# Results for point defects in crystals that contain oxygen: change in volume per atom and distance to the site's neighbours

Each of the 13 point defects in crystals that contain oxygen below was calculated with MACE-MPA-0 in MACE, and the table gives the resulting change in volume per atom and distance to the site's neighbours.

```
crystal,crystal structure,defect,change in volume (%),mean distance to neighbours (Å)
Mg2Zn3O5,R3m,"Cl-doped, cell of 30 atoms",3.493,2.421
Y2TaNbO8,C2,6.25% P,9.806,2.407
In2Si2O7,C2/m,"Hg-doped, cell of 33 atoms",1.808,2.399
TiZn2O4,P4_322,"Bi-doped, cell of 28 atoms",4.383,2.250
Sc6TeO12,R-3,"Pb-doped, cell of 38 atoms",1.686,2.246
BaPbO3,Imma,8.33% N,1.686,2.221
Ag2PbO2,C2/c,12.5% N,-0.404,2.195
MgZnO2,P3m1,11.1% Mn,0.811,2.079
TaCrO4,Cmmm,"Nb-doped, cell of 24 atoms",0.221,2.017
HfTi3O8,Cmmm,12.5% N,3.026,1.997
MgZn5O6,P31m,"Ga-doped, cell of 36 atoms",0.349,1.897
HfTiGe2O8,I-4m2,"Al-doped, cell of 24 atoms",-0.123,1.787
Mg2B2O5,P-1,5% N,1.029,1.376
```

As a tendency, the crystals with the larger distances to the site's neighbours are also those with the larger changes in volume per atom, with some exceptions. This does not hold for Ag2PbO2 with 12.5% N against Mg2B2O5 with 5% N. With 2.195 Å its distance to the site's neighbours is larger than the 1.376 Å of Mg2B2O5 with 5% N, but its change in volume per atom is smaller: −0.404 % compared with 1.029 %. With a distance to the site's neighbours of 2.407 Å for Y2TaNbO8 with 6.25% P and 2.399 Å for Hg-doped In2Si2O7, the two are close in distance to the site's neighbours. Their changes in volume per atom, 9.806 % and 1.808 %, are not. Of the crystals in the table, Y2TaNbO8 with 6.25% P has the largest change in volume per atom, 9.806 %, and Ag2PbO2 with 12.5% N the smallest, −0.404 %.